**Surface energy, density of states near the Fermi level, mean nearest-neighbour distance and work function for a set of films with (110) faces**

Below are the surface energy, density of states near the Fermi level, mean nearest-neighbour distance and work function of 11 films with (110) faces. They come from r2SCAN calculations in the unnamed plane-wave code.

| crystal | crystal structure | film | surface energy (J/m²) | DOS within 0.2 eV of the Fermi level (states/eV per atom) | mean nearest-neighbour distance (Å) | work function (eV) |
|---|---|---|---|---|---|---|
| TiTaC2(110) | P4/mmm | 11.0 Å | 1.71 | 0.29 | 2.126 | 3.6 |
| TiNbC2(110) | P4/mmm | 4.4 Å | 1.80 | 0.34 | 2.128 | 3.6 |
| Al2CoIr(110) | Heusler | 16.5 Å | 2.14 | 0.34 | 2.487 | 5.0 |
| RuSi(110) | CsCl type | 10.2 Å | 1.70 | 0.34 | 2.473 | 5.0 |
| Al2NiRu(110) | P4/mmm | 12.6 Å | 2.15 | 0.43 | 2.494 | 4.8 |
| Li(110) | bcc | 7.3 Å | 0.49 | 0.48 | 2.935 | 3.3 |
| IrO2(110) | I4_1/amd | 4.1 Å | 2.07 | 0.75 | 1.917 | 5.3 |
| Ti2TaBi(110) | P4/mmm | 12.3 Å | 1.29 | 0.81 | 2.800 | 4.2 |
| Ti(110) | fcc | 17.2 Å | 2.02 | 1.43 | 2.840 | 3.3 |
| Ru(110) | fcc | 4.0 Å | 2.96 | 1.48 | 2.494 | 4.4 |
| Th(110) | fcc | 10.5 Å | 1.36 | 1.72 | 3.480 | 3.0 |

For density of states near the Fermi level, Th(110) stands at the top with 1.72 states/eV per atom. TiTaC2(110) stands at the bottom with 0.29 states/eV per atom. The mean nearest-neighbour distance largely follows the density of states near the Fermi level. Crystals with a higher density of states near the Fermi level mostly show a larger mean nearest-neighbour distance. An exception is IrO2(110). Its density of states near the Fermi level of 0.75 states/eV per atom is higher than the 0.34 states/eV per atom of Al2CoIr(110). Its mean nearest-neighbour distance of 1.917 Å is smaller than the 2.487 Å of Al2CoIr(110). Likewise, Ru(110) has a higher density of states near the Fermi level than Li(110) (1.48 states/eV per atom vs. 0.48 states/eV per atom) but a smaller mean nearest-neighbour distance (2.494 Å vs. 2.935 Å).